Crystals of space group I-4m2 and their mean nearest-neighbour distance, formation energy and density of states near the Fermi level

The table lists the mean nearest-neighbour distance, formation energy and density of states near the Fermi level of 11 crystals of space group I-4m2, as calculated with LDA in SIESTA.

```
crystal      mean nearest-neighbour distance (Å)  formation energy (eV/atom)  DOS within 0.2 eV of the Fermi level (states/eV per atom)
CoNiB2                                      1.91                     −0.4407                                                      0.309
Ti2V2CN                                     1.97                     −1.0372                                                      0.591
CoPtB2                                      1.98                     −0.1864                                                      0.269
Ga3SbN2                                     2.12                     −0.3385                                                      0.376
ZrSi2Ge3                                    2.44                      0.2495                                                      0.449
RbMn2AsSe                                   2.54                      0.1297                                                      0.832
AlCuPt2                                     2.63                     −0.5630                                                      0.361
AlCuAg2                                     2.68                     −0.0910                                                      0.290
AlPd3Bi2Cl2                                 2.69                     −0.5503                                                      0.308
ScInGeTe4                                   2.90                     −0.4616                                                      0.392
InSb                                        3.00                     −0.0331                                                      0.396
```

Within this set, the formation energy gives no clear indication of the density of states near the Fermi level. Among the crystals listed, ZrSi2Ge3 has the highest formation energy, at 0.2495 eV/atom, and Ti2V2CN the lowest, at −1.0372 eV/atom.